Please find below the bulk modulus and Debye temperature of 15 crystals of space group Pmm2, which I calculated with PET-MAD-S 1.6 in UPET. I should add that the mean atomic mass comes from the formula, not from the calculations.

| crystal | mean atomic mass (u) | bulk modulus (GPa) | elastic Debye temperature (K) |
|---|---|---|---|
| ZrHf2TiN4 | 69.01 | 220.09 | 536.25 |
| Al4AsP3 | 34.47 | 76.23 | 490.73 |
| TaNb3As2P2 | 83.93 | 162.71 | 439.19 |
| TaRuP2 | 85.99 | 200.70 | 418.92 |
| Al3GaSb2As2 | 68.00 | 58.33 | 309.34 |
| Mg3CdSeS3 | 45.06 | 56.03 | 289.23 |
| Al2GaInSb2As2 | 78.98 | 55.35 | 273.10 |
| Zn4TeSe3 | 78.25 | 56.12 | 263.54 |
| AlInSbAs | 84.62 | 53.83 | 250.61 |
| InCuAg2 | 98.53 | 91.79 | 223.47 |
| AlInBiAs | 106.43 | 50.09 | 220.31 |
| ZnHgTeSe | 118.14 | 47.66 | 175.00 |
| Cd4TeSe3 | 101.77 | 44.12 | 173.05 |
| CdHg3Te3S | 141.13 | 41.62 | 139.75 |
| Hg4TeSe3 | 145.86 | 43.48 | 133.11 |

At 220.09 GPa, the bulk modulus of ZrHf2TiN4 is the highest in the table. That of CdHg3Te3S, at 41.62 GPa, is the lowest. There is a general tendency for the Debye temperature to be higher where the bulk modulus is higher.

This does not hold for InCuAg2 and Mg3CdSeS3. The bulk modulus of InCuAg2 is higher, at 91.79 GPa against 56.03 GPa, but its Debye temperature is lower, at 223.47 K against 289.23 K. Comparing TaRuP2 with Al4AsP3 gives a further counterexample: the bulk modulus is 200.70 GPa for TaRuP2 and 76.23 GPa for Al4AsP3, whereas the Debye temperature is 418.92 K for TaRuP2 and 490.73 K for Al4AsP3, so the Debye temperature of TaRuP2 is lower despite its higher bulk modulus. Of the crystals in the table, 3 contain phosphorus. Their mean bulk modulus is 146.55 GPa, while that of the others is 68.21 GPa. For Zn4TeSe3 56.12 GPa, Cd4TeSe3 44.12 GPa, Hg4TeSe3 43.48 GPa, in which one element is replaced by the next one down its group, the bulk modulus falls each time.